## Crystals of three elements: minimum direct gaps

This table holds minimum direct gaps for 7 crystals of three elements. The values come from PBE+D3(BJ) calculations run in Quantum ESPRESSO. Before these calculations, the structures were relaxed with r2SCAN. Unlike the other columns, the mean atomic mass comes from the formula and was not calculated.

```
crystal  structure  mean atomic mass (u)  minimum direct gap (eV)
MgHg3S4         Pm                  94.3                      0.2
K3LaBr6      Fm-3m                  73.6                      3.8
Cs2PbF6      Fm-3m                  65.2                      4.0
Mg4PBr5      P-62m                  52.8                      2.2
Zn2SnO4       Pbam                  44.8                      1.4
Ca2GeO4       Pbam                  31.0                      3.1
NaNO2         Imm2                  17.2                      2.5
```

The largest minimum direct gap in the table belongs to Cs2PbF6, at 4.0 eV. At the other end is MgHg3S4, with 0.2 eV. Sorting the crystals by mean atomic mass leaves the minimum direct gaps without a clear trend.